Calculated mean nearest-neighbour distance and degree of spin polarisation near the Fermi level for crystals of two elements

Below are mean nearest-neighbour distance and degree of spin polarisation near the Fermi level of 6 crystals of two elements. None of the values is measured. They were computed in VASP with PBEsol. The mean atomic mass column needs no calculation. The formula alone fixes it.

| crystal | mean atomic mass (u) | mean nearest-neighbour distance (Å) | degree of spin polarisation (%) |
|---|---|---|---|
| Fe3Co (R-3m) | 57 | 2.423 | 4 |
| SrCo2 (cubic Laves) | 68 | 2.738 | 69 |
| VAu3 (Cu3Au type) | 160 | 2.862 | 42 |
| FeTe (NiAs type) | 92 | 2.565 | 9 |
| Fe3Mo (Cu3Au type) | 66 | 2.517 | 42 |
| Ni6Pd (Immm) | 66 | 2.433 | 80 |

For mean nearest-neighbour distance, VAu3 leads with 2.862 Å. Fe3Co comes last with 2.423 Å. The trend is positive. A larger mean nearest-neighbour distance usually comes with a higher mean atomic mass. Not every pair fits. For SrCo2, the mean nearest-neighbour distance is 2.738 Å, larger than the 2.565 Å of FeTe. Its mean atomic mass of 68 u is lower than the 92 u of FeTe.